Calculated surface energy, minimum direct gap, ionisation energy and electron affinity are given for 9 films that contain indium. The calculations were done with r2SCAN in VASP.

```
crystal,crystal structure,film,surface energy (J/m²),minimum direct gap (eV),ionisation energy (eV),electron affinity (eV)
ScInO3(0001),R-3,14.3 Å,1.367,3.45,6.36,2.902
AlInP2(100),P-4m2,14.0 Å,0.851,1.76,5.54,4.251
GaIn2AsP2(010),Cc,6.2 Å,0.724,1.15,5.47,4.679
Ga3In2As5(010),Cm,6.2 Å,0.668,0.91,5.19,4.597
In3As2P(100),I-4m2,6.4 Å,0.658,1.22,5.19,4.440
In3AsP2(100),Imm2,8.4 Å,0.653,1.46,5.35,3.889
In5Sb2As3(100),I-4m2,8.9 Å,0.492,0.88,4.83,3.944
GaInBiAs(11-20),R3m,11.0 Å,0.464,0.57,4.58,4.016
InTlS2(100),I4/mcm,7.7 Å,0.209,1.72,6.32,4.625
```

The minimum direct gap and the ionisation energy tend to rise together. A larger minimum direct gap is mostly found with a higher ionisation energy. One exception is AlInP2(100) compared with InTlS2(100): AlInP2(100) has the larger minimum direct gap of the two (1.76 eV against 1.72 eV), yet its ionisation energy is lower (5.54 eV against 6.32 eV). Averaged over the 6 crystals that contain arsenic, the ionisation energy is 5.10 eV. Averaged over the others, it is 6.07 eV. At the top of the range in ionisation energy stands ScInO3(0001), with 6.36 eV. At the bottom stands GaInBiAs(11-20), with 4.58 eV.